### Crystals of three elements: product of resistivity and mean free path and c-axis Drude plasma energy

For 13 crystals of three elements I give here the product of resistivity and mean free path and c-axis Drude plasma energy. The values come from my own calculations with LDA, run in SIESTA. Before these calculations I relaxed the crystal structures with a different method, PBEsol. I did not calculate the mean atomic mass: it follows from the formula alone.

```
crystal          mean atomic mass (u)  resistivity × mean free path (×10⁻¹⁶ Ω m²)  c-axis Drude plasma energy (eV)
ZrNbC2 (P4/mmm)                 52.04                                      10.145                            6.240
MoSiC2 (P-4m2)                  37.01                                       8.026                            4.889
HfWSi (P3m1)                   130.14                                      18.035                            3.032
TaSiC2 (P-4m2)                  58.26                                      10.803                            3.783
NbSiC2 (P-4m2)                  36.25                                      10.070                            3.780
WSiGe (I4mm)                    94.85                                      42.325                            3.170
TiTaC2 (R-3m)                   63.21                                       9.492                            6.256
HfWC (P3m1)                    124.78                                      48.378                            1.679
NbSiC2 (R3m)                    36.25                                      13.635                            3.849
TiWN (P3m1)                     81.90                                      10.111                            5.688
MoSiGe (I4mm)                   65.55                                      52.232                            2.635
TiWC (P3m1)                     81.24                                      43.208                            1.941
WSiC2 (R3m)                     58.99                                      15.654                            2.913
```

On the whole, the c-axis Drude plasma energy is lower where the product of resistivity and mean free path is larger. The tendency does not hold for ZrNbC2 and MoSiC2: with 10.145 ×10⁻¹⁶ Ω m² the product of resistivity and mean free path of ZrNbC2 is larger than the 8.026 ×10⁻¹⁶ Ω m² of MoSiC2, while the c-axis Drude plasma energy of ZrNbC2, 6.240 eV, is higher than that of MoSiC2, 4.889 eV. Among the crystals that contain tungsten, 6 in all, the c-axis Drude plasma energy averages 3.071 eV. The remaining crystals average 4.490 eV. The product of resistivity and mean free path hardly differs between ZrNbC2 (10.145 ×10⁻¹⁶ Ω m²) and NbSiC2 (P-4m2) (10.070 ×10⁻¹⁶ Ω m²), yet the c-axis Drude plasma energy does: 6.240 eV against 3.780 eV.